**Films with (110) faces: minimum direct gap and electron affinity**

Using GPAW with PBE, we computed the minimum direct gap and electron affinity of 7 films with (110) faces. The table gives the values. Structure relaxation had been done in advance, with LDA.

| crystal | crystal structure | film | minimum direct gap (eV) | electron affinity (eV) |
|---|---|---|---|---|
| CsCl(110) | CsCl type | 16.8 Å | 4.57 | 0.86 |
| CaF2(110) | fluorite | 20.7 Å | 5.73 | 0.92 |
| ScAlN2(110) | P4/mmm | 6.4 Å | 1.34 | 2.15 |
| MgO(110) | zinc blende | 6.4 Å | 3.24 | 2.56 |
| SiO2(110) | rutile | 14.7 Å | 3.97 | 3.85 |
| CdO(110) | zinc blende | 3.5 Å | 0.95 | 4.69 |
| ZrSnS4(110) | Imma | 7.6 Å | 1.01 | 5.14 |

On the whole, the minimum direct gap tended to be smaller where the electron affinity was larger. Comparing SiO2(110) with ScAlN2(110) gave an exception. SiO2(110) had a larger electron affinity, 3.85 eV against 2.15 eV, and still a minimum direct gap that was larger, 3.97 eV against 1.34 eV. Of the crystals in the table, CaF2(110) had the largest minimum direct gap (5.73 eV) and CdO(110) the smallest minimum direct gap (0.95 eV).